**Bulk modulus, shear modulus and elastic constant C13 of crystals of space group I4/mcm**

Listed: 13 crystals of space group I4/mcm, with their bulk modulus, shear modulus and elastic constant C13 from PBEsol calculations in VASP.

| crystal | bulk modulus (GPa) | shear modulus (GPa) | C13 (GPa) |
|---|---|---|---|
| KHBr2 | 13 | 7 | 7 |
| KInTe2 | 19 | 12 | 8 |
| KHF2 | 29 | 15 | 15 |
| GaTlTe2 | 29 | 17 | 18 |
| InAgI2 | 24 | 9 | 19 |
| KAuF4 | 24 | 10 | 20 |
| SrTe2 | 37 | 21 | 21 |
| SrS2 | 54 | 31 | 28 |
| Al5Cu | 88 | 39 | 63 |
| Al5Co | 108 | 52 | 72 |
| Zr2Fe | 133 | 32 | 83 |
| BaZrO3 | 157 | 78 | 95 |
| Ir3Ge | 314 | 124 | 230 |

Crystals with a higher shear modulus mostly have a higher bulk modulus as well. KInTe2 and InAgI2 go against this. KInTe2 has the higher shear modulus (12 GPa against 9 GPa), yet its bulk modulus is lower: 19 GPa against 24 GPa. For the 4 crystals that contain potassium, the bulk modulus averages 21 GPa. For the remaining crystals it averages 105 GPa.